The following table covers 16 crystals that contain niobium. Their density and mean nearest-neighbour distance are not measured values but results of PET-OMat-S calculations that I carried out with UPET. I obtained the mean atomic mass from the formula, not from the calculations.

```json
[
  {"crystal": "NbSi3C4 (P3m1)", "density (g/cm³)": 4.1, "mean atomic mass (u)": 28.2, "mean nearest-neighbour distance (Å)": 1.9300},
  {"crystal": "NaLiNbO2 (Cm)", "density (g/cm³)": 4.0, "mean atomic mass (u)": 31.0, "mean nearest-neighbour distance (Å)": 2.1183},
  {"crystal": "Ti2Ta3Nb3C4 (P3m1)", "density (g/cm³)": 9.6, "mean atomic mass (u)": 80.4, "mean nearest-neighbour distance (Å)": 2.1791},
  {"crystal": "HfTiNbN3 (P3m1)", "density (g/cm³)": 9.2, "mean atomic mass (u)": 60.2, "mean nearest-neighbour distance (Å)": 2.1849},
  {"crystal": "Nb4WCN4 (R3m)", "density (g/cm³)": 9.4, "mean atomic mass (u)": 62.4, "mean nearest-neighbour distance (Å)": 2.1897},
  {"crystal": "Ta2Nb3MoC6 (P3m1)", "density (g/cm³)": 10.0, "mean atomic mass (u)": 67.4, "mean nearest-neighbour distance (Å)": 2.2193},
  {"crystal": "Nb2GaC (P6_3/mmc)", "density (g/cm³)": 7.5, "mean atomic mass (u)": 66.9, "mean nearest-neighbour distance (Å)": 2.3592},
  {"crystal": "NbVP2 (Imm2)", "density (g/cm³)": 5.8, "mean atomic mass (u)": 51.4, "mean nearest-neighbour distance (Å)": 2.4454},
  {"crystal": "TiNbSi4 (C2/m)", "density (g/cm³)": 4.7, "mean atomic mass (u)": 42.2, "mean nearest-neighbour distance (Å)": 2.5053},
  {"crystal": "Ti2TaNbSi8 (Pmm2)", "density (g/cm³)": 5.6, "mean atomic mass (u)": 49.5, "mean nearest-neighbour distance (Å)": 2.5190},
  {"crystal": "NbWSi2 (R-3m)", "density (g/cm³)": 8.4, "mean atomic mass (u)": 83.2, "mean nearest-neighbour distance (Å)": 2.5266},
  {"crystal": "Ta3NbP4 (C2)", "density (g/cm³)": 9.9, "mean atomic mass (u)": 95.0, "mean nearest-neighbour distance (Å)": 2.5362},
  {"crystal": "TaNbV2Si4 (Pmmm)", "density (g/cm³)": 7.0, "mean atomic mass (u)": 61.0, "mean nearest-neighbour distance (Å)": 2.5545},
  {"crystal": "Ti2NbAl3Co2 (Pmm2)", "density (g/cm³)": 5.5, "mean atomic mass (u)": 48.4, "mean nearest-neighbour distance (Å)": 2.5925},
  {"crystal": "KLiNb2Se4 (P-3m1)", "density (g/cm³)": 5.4, "mean atomic mass (u)": 68.5, "mean nearest-neighbour distance (Å)": 2.7241},
  {"crystal": "MgNbPt2 (P4/mmm)", "density (g/cm³)": 13.0, "mean atomic mass (u)": 126.8, "mean nearest-neighbour distance (Å)": 2.8013}
]
```

As a tendency, the density and the mean atomic mass rise together: the crystals whose density is higher are mostly those whose mean atomic mass is higher. Compared with KLiNb2Se4, HfTiNbN3 has a higher density, 9.2 g/cm³ against 5.4 g/cm³. Its mean atomic mass, however, is lower: 60.2 u for HfTiNbN3 and 68.5 u for KLiNb2Se4. KLiNb2Se4 is the less dense of the two even though its atoms are heavier. The reason is that they take up more room, with a volume per atom of 20.915 Å³ against 10.810 Å³ for HfTiNbN3.

These calculations say nothing about whether every crystal listed can be made, and some exist only on paper.